For 9 films with (10-10) faces, the minimum direct gap and electron affinity given below were calculated with LDA using Quantum ESPRESSO. All structures had been relaxed with PBE prior to the calculations reported here.

```
crystal,crystal structure,film,minimum direct gap (eV),electron affinity (eV)
MgCd2O3(10-10),P-3m1,5.6 Å,0.703,5.32
ZnO(10-10),–,"11 Å, Zn at the surface",0.880,5.38
CdTe(10-10),wurtzite,16.2 Å,0.884,4.61
Zn3Te2Se(10-10),–,"11 Å, Se at the surface",1.224,4.48
Sc2GaN3(10-10),P-3m1,10.9 Å,1.261,3.65
ZnTe(10-10),–,"11 Å, Te at the surface",1.414,4.03
AlAs(10-10),wurtzite,3.5 Å,2.266,3.56
SiC(10-10),wurtzite,"21.4 Å, H-capped",2.739,2.73
LiCl(10-10),wurtzite,6.8 Å,5.611,2.15
```

LiCl(10-10) shows the largest minimum direct gap in the table (5.611 eV), while MgCd2O3(10-10) shows the smallest minimum direct gap (0.703 eV). Crystals with a larger minimum direct gap generally have a smaller electron affinity. One departure from the trend concerns ZnO(10-10) and MgCd2O3(10-10). The minimum direct gap is 0.880 eV for ZnO(10-10) and 0.703 eV for MgCd2O3(10-10), while the electron affinity is 5.38 eV and 5.32 eV respectively, so the electron affinity of ZnO(10-10) is larger.